### Calculated maximum shift of a host atom and defect formation energy of magnesium interstitials in crystals that contain magnesium

For 6 magnesium interstitials in crystals that contain magnesium, the table gives maximum shift of a host atom and defect formation energy as calculated with PET-OMat-S in UPET.

```
crystal   crystal structure                                                                     defect  max. shift of a host atom (Å)  defect formation energy (eV)
Mg                      fcc                                          Mg interstitial, cell of 28 atoms                           0.41                          2.36
MgZnO2                 P3m1  Mg interstitial, +2% biaxial strain in the (0001) plane, cell of 37 atoms                           1.20                          2.55
Mg3MnTe4              P-4m2                                          Mg interstitial, cell of 33 atoms                           3.35                          0.30
MgSc                   R-3m                                          Mg interstitial, cell of 33 atoms                           0.68                          1.84
Mg2Zn3O5                R3m                                          Mg interstitial, cell of 31 atoms                           0.82                          0.75
MgO                P6_3/mmc                                          Mg interstitial, cell of 33 atoms                           0.20                          5.87
```

The defect formation energy and the maximum shift of a host atom tend to move in opposite directions: a crystal whose defect formation energy is higher usually has a smaller maximum shift of a host atom. Against the trend, the maximum shift of a host atom of the Mg interstitial in MgZnO2 (1.20 Å) is larger than that of the Mg interstitial in MgSc (0.68 Å), even though the defect formation energy of the Mg interstitial in MgZnO2 is higher, 2.55 eV against 1.84 eV.

Neutral defects only: the energies assume that atoms are exchanged with the pure elements.